Density of states near the Fermi level, surface energy and work function in a set of films with (10-10) faces

Here are 14 films with (10-10) faces. The columns show density of states near the Fermi level, surface energy and work function. These are calculated values. The method is PBEsol, and the program is Quantum ESPRESSO 7.5.

\begin{tabular}{lrrrrr}
\hline
crystal & crystal structure & film & DOS within 0.2 eV of the Fermi level (states/eV per atom) & surface energy (J/m²) & work function (eV) \\
\hline
PdTe2(10-10) & CdI2 type & 10.5 Å & 0.308 & 0.55 & 4.9 \\
LiTiS2(10-10) & P-3m1 & 11.7 Å & 0.366 & 0.69 & 4.6 \\
YMg2(10-10) & P6\_3/mmc & 15.6 Å & 1.164 & 0.96 & 3.4 \\
CrSb(10-10) & NiAs type & 10.3 Å & 0.513 & 1.16 & 4.9 \\
CoAg(10-10) & NiAs type & 4.6 Å & 1.258 & 1.19 & 4.8 \\
RhPb(10-10) & P6/mmm & 11.4 Å & 0.627 & 1.24 & 4.2 \\
LaZnNi(10-10) & P-62m & 18.5 Å & 0.747 & 1.30 & 2.8 \\
Pd(10-10) & hcp & 9.4 Å & 1.656 & 1.67 & 5.3 \\
ZrAlNi(10-10) & P-62m & 17.7 Å & 0.624 & 2.33 & 3.8 \\
CuRu(10-10) & R-3m & 4.5 Å & 1.569 & 2.49 & 4.7 \\
Ir(10-10) & hcp & 9.4 Å & 1.140 & 2.63 & 5.7 \\
RhB(10-10) & NiAs type & 11.6 Å & 0.196 & 2.78 & 4.5 \\
ZrVC2(10-10) & R-3m & 3.6 Å & 0.399 & 2.84 & 3.3 \\
HfTiN2(10-10) & P-3m1 & 6.2 Å & 0.485 & 2.92 & 4.0 \\
\hline
\end{tabular}

Among these crystals, Pd(10-10) has the highest density of states near the Fermi level. RhB(10-10) has the lowest one. There is no clear trend between the density of states near the Fermi level and the work function. High and low values are mixed.